### Table: maximum atomic spin moment and formation energy of crystals of four elements

Each row of the table is one of 16 crystals of four elements. The columns hold maximum atomic spin moment and formation energy, and these were computed in VASP with PBE.

| crystal | max. spin moment of an atom (μB) | formation energy (eV/atom) |
|---|---|---|
| Ca8ZnCuO10 (R-3m) | 0.6 | -2.51 |
| Sr3TiRu2O9 (Cmmm) | 1.3 | -2.26 |
| YFeBi2O6 (R3) | 4.0 | -1.76 |
| Sr2CoNiO5 (P4/mmm) | 2.3 | -1.76 |
| CaRu2SnO6 (R32) | 0.9 | -1.39 |
| VIr2RuO8 (Cmm2) | 0.7 | -1.25 |
| Zr2CoAsP (P6_3/mmc) | 0.5 | -1.05 |
| HfVNiSi4 (Cmcm) | 0.2 | -0.49 |
| LuCo3Pt2Sb (R-3m) | 1.4 | -0.45 |
| La2InFeNi (Pbam) | 1.9 | -0.28 |
| V2Rh3Sn2As (Pbam) | 1.5 | -0.26 |
| V3Cr12Ni8B6 (Fm-3m) | 0.0 | -0.15 |
| TiVCoSi2 (I-4m2) | 1.2 | -0.14 |
| Mn4Al7Ga6Ge4 (F-43m) | 0.5 | -0.08 |
| CrFeCN (P3m1) | 1.3 | 0.06 |
| Ca2FeRh4C4 (Fmmm) | 0.7 | 0.08 |

The formation energy is highest for Ca2FeRh4C4 (0.08 eV/atom) and lowest for Ca8ZnCuO10 (-2.51 eV/atom). The formation energy and the maximum atomic spin moment show no clear relation in this table.